**Computed Debye temperature, bulk modulus, density and mean nearest-neighbour distance for a set of crystals of four elements**

This table collects the Debye temperature, bulk modulus, density and mean nearest-neighbour distance of 11 crystals of four elements. The values come from SevenNet-l3i5+D3(BJ) calculations carried out in SevenNet.

```
crystal      structure  elastic Debye temperature (K)  bulk modulus (GPa)  density (g/cm³)  mean nearest-neighbour distance (Å)
Mg2TiSiO6           R3                            771                 188             3.83                                1.863
KZr2AlO6          Pmmm                            420                 150             3.90                                2.035
Ti2SiGeO8        I-4m2                            660                 247             4.39                                1.740
LuAlGa2S6           R3                            305                  87             4.66                                2.408
Zr2SiGeO8        I-4m2                            611                 207             4.91                                1.771
LaSc2AlO6           R3                            581                 166             5.05                                2.004
MgZn2CdO4           Pm                            351                 121             5.24                                2.006
Y6TaNbO14         C2/m                            532                 166             5.83                                2.104
Hf2SiGeO8        I-4m2                            537                 221             7.20                                1.764
Ba2TaGaO6        Fm-3m                            464                 157             7.75                                2.184
GeSn3Bi4O14       R-3m                            399                 174             8.37                                2.094
```

The highest Debye temperature in the table belongs to Mg2TiSiO6 (771 K), the lowest to LuAlGa2S6 (305 K). A higher bulk modulus generally goes with a higher Debye temperature. Hf2SiGeO8 and Mg2TiSiO6 depart from this. Hf2SiGeO8 has the higher bulk modulus (221 GPa against 188 GPa), yet its Debye temperature is lower (537 K against 771 K).